### Computed ionisation energy, electron affinity and band gap for films with (100) faces

Listed below are 10 films with (100) faces together with their ionisation energy, electron affinity and band gap. These quantities were computed at the r2SCAN level, and VASP was used for all calculations. The structures used here were obtained from a preceding relaxation with PBEsol.

| crystal | crystal structure | film | ionisation energy (eV) | electron affinity (eV) | band gap (eV) |
|---|---|---|---|---|---|
| SnO2(100) | P4_2/mnm | 7.2 Å | 8.3 | 6.3 | 2.041 |
| AgIO4(100) | I-42m | 5.2 Å | 7.1 | 5.8 | 1.257 |
| TiO2(100) | rutile | 4.6 Å | 8.4 | 4.7 | 3.701 |
| Zn2GeSn2O8(100) | C2/m | 5.2 Å | 7.4 | 4.7 | 2.749 |
| AlGaInAs3(100) | Imm2 | 8.2 Å | 5.2 | 4.0 | 1.230 |
| HfTiO4(100) | C2/m | 10.0 Å | 6.3 | 3.9 | 2.361 |
| Bi2SeO2(100) | I4/mmm | 7.7 Å | 5.0 | 3.3 | 1.714 |
| SiGe(100) | I-4m2 | 3.9 Å, H-capped | 5.1 | 2.9 | 2.252 |
| Rb2CdCl4(100) | I4/mmm | 10.4 Å | 6.5 | 2.6 | 3.944 |
| HfO2(100) | P4_2/nmc | 7.1 Å | 6.0 | 1.8 | 4.236 |

On the whole, crystals with a larger electron affinity are found to have a higher ionisation energy. This tendency does not hold for AlGaInAs3(100) and Rb2CdCl4(100). Although AlGaInAs3(100) has the larger electron affinity of the two (4.0 eV against 2.6 eV), its ionisation energy, 5.2 eV, is lower than that of Rb2CdCl4(100), 6.5 eV. An additional counterexample is provided by Bi2SeO2(100) relative to HfO2(100). The larger electron affinity is found for Bi2SeO2(100) (3.3 eV, as opposed to 1.8 eV), while the ionisation energy of Bi2SeO2(100), at 5.0 eV, is lower than that of HfO2(100) at 6.0 eV. Among the crystals considered, TiO2(100) has the highest ionisation energy, at 8.4 eV, while the lowest ionisation energy, 5.0 eV, is obtained for Bi2SeO2(100).